The table below gives the ionisation energy, electron affinity and minimum direct gap of 7 films with (100) faces, calculated with PBE in VASP. The geometries used here are not relaxed with the same method as the properties. They come from an earlier relaxation with LDA.

| crystal | crystal structure | film | ionisation energy (eV) | electron affinity (eV) | minimum direct gap (eV) |
|---|---|---|---|---|---|
| RbGaF4(100) | – | 7 Å, F at the surface | 8.54 | 2.989 | 5.57 |
| HfTiO4(100) | I-4m2 | 3.9 Å | 7.14 | 3.374 | 4.09 |
| RbGaBrF3(100) | – | 7 Å, Br at the surface | 6.99 | 2.719 | 4.27 |
| Li2LuCl5(100) | I4/m | 4.0 Å | 6.70 | 4.694 | 2.06 |
| Cs2TiIBrCl4(100) | I4mm | 14.8 Å | 6.06 | 4.773 | 1.35 |
| Ga3AsP2(100) | I-4m2 | 7.7 Å | 5.12 | 4.098 | 1.57 |
| ZnHg4Te5(100) | Imm2 | 4.5 Å | 4.93 | 3.433 | 1.50 |

At 8.54 eV, the ionisation energy of RbGaF4(100) exceeds that of every other entry, and at 4.93 eV, the ionisation energy of ZnHg4Te5(100) is below all the rest. Crystals with a larger minimum direct gap tend, on the whole, to have a higher ionisation energy as well. RbGaBrF3(100) and HfTiO4(100) illustrate an exception: the minimum direct gap of RbGaBrF3(100) (4.27 eV) is larger than that of HfTiO4(100) (4.09 eV), but the ionisation energy of RbGaBrF3(100) (6.99 eV) is lower than that of HfTiO4(100) (7.14 eV).